The table below lists the shear modulus, Grüneisen parameter and bulk modulus of 9 crystals that contain gallium, all calculated with PBEsol in VASP.

| crystal | shear modulus (GPa) | Grüneisen parameter at 300 K | bulk modulus (GPa) |
|---|---|---|---|
| Al3GaSb4 (Pm) | 29 | 0.552 | 53 |
| ZnAlGaSe4 (I-4) | 26 | 0.624 | 42 |
| GaIn2P3 (I-4m2) | 37 | 0.642 | 72 |
| Ga3AlAs4 (P-4m2) | 42 | 0.706 | 70 |
| GaN (P4_2/mnm) | 88 | 0.782 | 176 |
| CaGaGeH (P3m1) | 43 | 1.287 | 56 |
| LiGaO2 (R-3m) | 81 | 1.586 | 133 |
| LiGa2Pt (Heusler) | 37 | 2.004 | 119 |
| Sc3GaN4 (I4/mmm) | 145 | 2.488 | 211 |

The bulk modulus is highest for Sc3GaN4, at 211 GPa, and lowest for ZnAlGaSe4, at 42 GPa. On the whole, crystals with a higher bulk modulus also have a higher shear modulus, although the pattern is not perfect.

LiGa2Pt and CaGaGeH are a case where the tendency fails, since LiGa2Pt has the higher bulk modulus (119 GPa compared with 56 GPa) but a shear modulus that is lower (37 GPa compared with 43 GPa). If the table is split into the 3 crystals that contain aluminium and the remainder, the mean bulk modulus is 55 GPa for the first group and 128 GPa for the second.